The refractive index at 589 nm with excitons and exciton binding energy shown below were computed for 20 crystals of three elements using HSE06+BSE in VASP 6.6.1. The structures used here had previously been relaxed with r2SCAN.

```
crystal                    refractive index at 589 nm, with excitons  binding energy of the lowest direct exciton (eV)
ZrHf3O8 (I-42m)                                                  2.2                                               0.4
HfGeO4 (I4_1/a)                                                  2.1                                               0.4
MoPbO4 (I4_1/a)                                                  2.5                                               0.5
Zr3HfO8 (P1)                                                     2.3                                               0.5
Hf3SiO8 (Immm)                                                   2.1                                               0.6
CaMgC4 (Cmmm)                                                    2.0                                               0.6
ScTaO4 (P2/c)                                                    2.3                                               0.7
Sr6ZrO8 (Fm-3m)                                                  1.9                                               0.8
YCuO2 (P6_3/mmc)                                                 2.4                                               0.8
CaHF (P4/nmm)                                                    1.8                                               0.9
ScAlO3 (R3c)                                                     2.1                                               0.9
Li3SbO4 (P-43n)                                                  1.9                                               0.9
Ca4ClF7 (Pm)                                                     1.6                                               1.1
CaCdF4 (P4/mmm)                                                  1.6                                               1.1
RbZnF3 (cubic perovskite)                                        1.6                                               1.1
Ca3CdF8 (Pm-3m)                                                  1.6                                               1.3
CaMoO4 (I4_1/a)                                                  2.1                                               1.4
SrWO4 (I4_1/a)                                                   1.9                                               1.8
K3SbO4 (P-43n)                                                   1.8                                               1.9
BaWO4 (I4_1/a)                                                   1.9                                               2.1
```

The mean exciton binding energy is 0.5 eV among the 4 crystals that contain hafnium and 1.1 eV among the remaining ones. Crystals with a larger exciton binding energy tend to have a lower refractive index at 589 nm with excitons. Among the departures from this tendency is CaMoO4. Its exciton binding energy of 1.4 eV exceeds the 0.9 eV of CaHF, whereas its refractive index at 589 nm with excitons (2.1) is higher than the 1.8 found for CaHF. A second exception concerns BaWO4 and Ca4ClF7. Although BaWO4 has the larger exciton binding energy (2.1 eV against 1.1 eV), its refractive index at 589 nm with excitons is higher than that of Ca4ClF7 (1.9 against 1.6).